Calculated effective hole mass and effective electron mass for crystals that contain gallium

The following table contains calculated values: the effective hole mass and effective electron mass of 10 crystals that contain gallium, obtained with WC in GPAW. All structures were first relaxed with PBE, and the calculations were then performed on them. Of the quantities listed, only the mean atomic mass is obtained from the formula rather than from the calculations.

```
crystal      structure  hole mass (mₑ)  electron mass (mₑ)  mean atomic mass (u)
Ga6BiPO14          R3m           4.136                 0.5                  40.1
AlGaBP3         C222_1           0.310                 0.3                  33.4
GaBP2       I2_12_12_1           0.327                 0.3                  35.6
AlGa3O6             Cm           3.361                 0.3                  33.2
AlGa2InO6           Cm           3.303                 0.2                  37.7
AlGaInP3          P3m1           0.216                 0.1                  50.7
Ga4InP5           Imm2           0.187                 0.1                  54.9
Al4Ga3As6P          Cm           0.167                 0.1                  57.0
Ga3In2P5          Imm2           0.162                 0.1                  59.4
AlGaBSb3        C222_1           0.108                 0.1                  78.8
```

The effective hole mass is largest for Ga6BiPO14, at 4.136 mₑ, and smallest for AlGaBSb3, at 0.108 mₑ. In general, a larger effective hole mass goes together with a larger effective electron mass. AlGa2InO6 and AlGaBP3 form an exception: with effective hole mass values of 3.303 mₑ and 0.310 mₑ, the effective electron mass of AlGa2InO6 (0.2 mₑ) is smaller than that of AlGaBP3 (0.3 mₑ). Averaged over the 3 crystals that contain oxygen, the effective hole mass is 3.600 mₑ. For the remaining crystals the mean is 0.211 mₑ.